### Table of volume per atom, density of states near the Fermi level and maximum atomic spin moment for a set of crystals of space group P4mm

For 8 crystals of space group P4mm, the volume per atom, density of states near the Fermi level and maximum atomic spin moment have been calculated with PBE, using SIESTA. The results are collected in the table below. Calculations of this type do not indicate whether each of these crystals can be synthesised. Some are known only on paper.

```
crystal    volume per atom (Å³)  DOS within 0.2 eV of the Fermi level (states/eV per atom)  max. spin moment of an atom (μB)
MnFeNi2                    11.1                                                      1.321                              2.43
Zr2HfCrN4                  11.5                                                      0.333                              2.83
HfNbCr2N2                  11.7                                                      0.421                              0.00
Al3CoNiIr                  12.6                                                      0.399                              0.47
Fe3NiPt                    12.7                                                      0.830                              3.03
ZnCoNiSn                   13.9                                                      0.547                              0.74
FeCu3Sb2                   16.8                                                      0.528                              2.75
MnCu3Sb2                   17.5                                                      0.375                              3.78
```

No clear relation between density of states near the Fermi level and maximum atomic spin moment is apparent in this table. The 3 crystals that contain iron have a mean density of states near the Fermi level of 0.893 states/eV per atom, compared with 0.415 states/eV per atom for the others.